### Values of density, longitudinal speed of sound and Young's modulus calculated for crystals of space group Pm

The table lists the density, longitudinal speed of sound and Young's modulus of 19 crystals of space group Pm, calculated with SevenNet-l3i5 in SevenNet 0.13.0.

```
crystal,density (g/cm³),longitudinal speed of sound (km/s),Young's modulus (GPa)
MnW3B8,10.628,6.73,337.88
FeRuSiP,7.169,6.84,226.99
Ba3SrZr4O12,5.792,6.51,197.18
ZrHfTi2Si8,5.269,6.58,183.50
TiV3Co3PdSi4,6.411,6.49,167.84
Mn3FeCo4P4,7.168,5.64,167.26
Ni3RuSi3Ge,6.915,5.97,140.90
CoNi2IrSi4,7.835,5.55,124.03
Ni3PdSi4,6.357,5.89,119.56
PdPt2RuSi4,9.804,4.64,109.41
Mg2Zn5CdO8,4.961,5.86,99.03
Na2TaNbO6,5.371,6.04,95.27
Ta2NbAs2P,9.606,4.35,94.17
HfSi3Ge2C2,5.477,5.32,79.20
La8SeS7O4,5.251,4.12,65.52
Ga3In3Te5Se,6.237,3.20,48.13
Zn2Cd2Se3S,5.009,3.83,44.91
In2Ag2S3O,5.528,3.21,42.78
Mg3CdCo2Te6,4.840,3.05,23.71
```

Among these crystals, the Young's modulus is highest for MnW3B8 (337.88 GPa) and lowest for Mg3CdCo2Te6 (23.71 GPa). Ordered by longitudinal speed of sound, the crystals fall roughly into the same order of Young's modulus. One departure from this trend concerns Na2TaNbO6 and Mn3FeCo4P4. Although the longitudinal speed of sound of Na2TaNbO6 is higher (6.04 km/s versus 5.64 km/s), its Young's modulus is lower (95.27 GPa versus 167.26 GPa).